# Bulk modulus, effective hole mass and Young's modulus of crystals that contain nitrogen

The table lists the bulk modulus, effective hole mass and Young's modulus of 8 crystals that contain nitrogen, calculated with LDA in the unnamed plane-wave code.

```json
[
  {"crystal": "ScInN2 (P3m1)", "bulk modulus (GPa)": 87.74, "hole mass (mₑ)": 0.53, "Young's modulus (GPa)": 74.3},
  {"crystal": "Y2ScInN4 (R-3m)", "bulk modulus (GPa)": 193.62, "hole mass (mₑ)": 0.55, "Young's modulus (GPa)": 287.0},
  {"crystal": "B4P3N (Cm)", "bulk modulus (GPa)": 198.83, "hole mass (mₑ)": 0.36, "Young's modulus (GPa)": 394.9},
  {"crystal": "Sc6GaInN8 (Immm)", "bulk modulus (GPa)": 222.36, "hole mass (mₑ)": 0.34, "Young's modulus (GPa)": 355.6},
  {"crystal": "Sc3GaInN5 (R3m)", "bulk modulus (GPa)": 222.91, "hole mass (mₑ)": 0.60, "Young's modulus (GPa)": 301.0},
  {"crystal": "Sc2AlInN4 (Pmmm)", "bulk modulus (GPa)": 223.33, "hole mass (mₑ)": 0.40, "Young's modulus (GPa)": 374.9},
  {"crystal": "B2PN (Cm)", "bulk modulus (GPa)": 239.02, "hole mass (mₑ)": 0.48, "Young's modulus (GPa)": 482.5},
  {"crystal": "B4PN3 (Cm)", "bulk modulus (GPa)": 297.34, "hole mass (mₑ)": 0.34, "Young's modulus (GPa)": 615.9}
]
```

Crystals with higher Young's moduli mostly have higher bulk moduli as well. The trend does not always hold. B4P3N has a higher Young's modulus than Sc3GaInN5 (394.9 GPa against 301.0 GPa), yet its bulk modulus is lower: 198.83 GPa compared with 222.91 GPa. At 297.34 GPa, the bulk modulus of B4PN3 is the highest in the table. At 87.74 GPa, that of ScInN2 is the lowest.